The table lists the maximum atomic spin moment and defect formation energy of 6 tin vacancies in crystals that contain nitrogen, calculated with PBEsol in VASP 6.6.1.

```
crystal,crystal structure,defect,max. spin moment of an atom (μB),defect formation energy (eV)
Sn3N4,P31c,"Sn vacancy (site 1 of 2), cell of 27 atoms",0.61,8.9
Ge3Sn3N8,Pm,"Sn vacancy (site 1 of 3), cell of 27 atoms",0.59,8.3
Si3Sn3N8,C2,"Sn vacancy (site 2 of 2), cell of 27 atoms",0.50,7.9
Mg2SiSnN4,I-4,"Sn vacancy, cell of 31 atoms",0.52,7.7
Si2SnN4,Cc,"Sn vacancy, cell of 27 atoms",0.55,7.2
Li2SnN2,P-3m1,"Sn vacancy, cell of 44 atoms",0.34,6.9
```

For most crystals, the larger the maximum atomic spin moment, the higher the defect formation energy. The trend does not always hold. The Sn vacancy in Si2SnN4 has a larger maximum atomic spin moment than the Sn vacancy in Si3Sn3N8 (0.55 μB against 0.50 μB), yet its defect formation energy is lower: 7.2 eV compared with 7.9 eV.

Each defect is neutral. Its energy assumes that atoms are exchanged with the pure elements.